A comparison of ionisation energy, electron affinity and band gap in films with (001) faces

The 14 films with (001) faces considered here were each calculated with HSE06, using Quantum ESPRESSO, and their ionisation energy, electron affinity and band gap are collected in the table. The calculations were performed on structures that had been relaxed with PBEsol beforehand.

```
crystal        crystal structure                     film  ionisation energy (eV)  electron affinity (eV)  band gap (eV)
TiO2(001)                      –    7 Å, O at the surface                     7.2                   4.209            3.0
Cu2S(001)                      –   8 Å, Cu at the surface                     5.2                   3.098            2.1
KNaH2(001)                     –  11 Å, Na at the surface                     5.0                   1.212            3.8
Li2Cu4S3(001)                  –   8 Å, Li at the surface                     3.8                   2.166            1.6
Cu4Ag2S3(001)                  –   8 Å, Ag at the surface                     4.2                   2.663            1.6
KH(001)                        –   11 Å, K at the surface                     4.5                   0.653            3.9
RbBr(001)              rock salt                   13.6 Å                     6.6                   1.265            5.3
Sr4H7Br(001)                   –  14 Å, Br at the surface                     6.6                   2.282            4.3
CaS(001)               rock salt                   11.3 Å                     5.5                   1.955            3.5
CsCl(001)              rock salt                   13.8 Å                     6.7                   0.817            5.8
CsBr(001)              rock salt                    7.2 Å                     6.4                   1.077            5.3
CsI3(001)                   Pnma                   10.1 Å                     6.5                   3.758            2.7
RbCl(001)              rock salt                    9.8 Å                     6.9                   0.967            6.0
Si(001)                  diamond          9.5 Å, H-capped                     5.6                   3.566            2.0
```

The data suggest an inverse tendency: where the electron affinity is larger, the band gap is usually smaller. One departure from the trend concerns TiO2(001) and Li2Cu4S3(001). With 4.209 eV against 2.166 eV, TiO2(001) has the larger electron affinity, but its band gap (3.0 eV) is larger than that of Li2Cu4S3(001) (1.6 eV).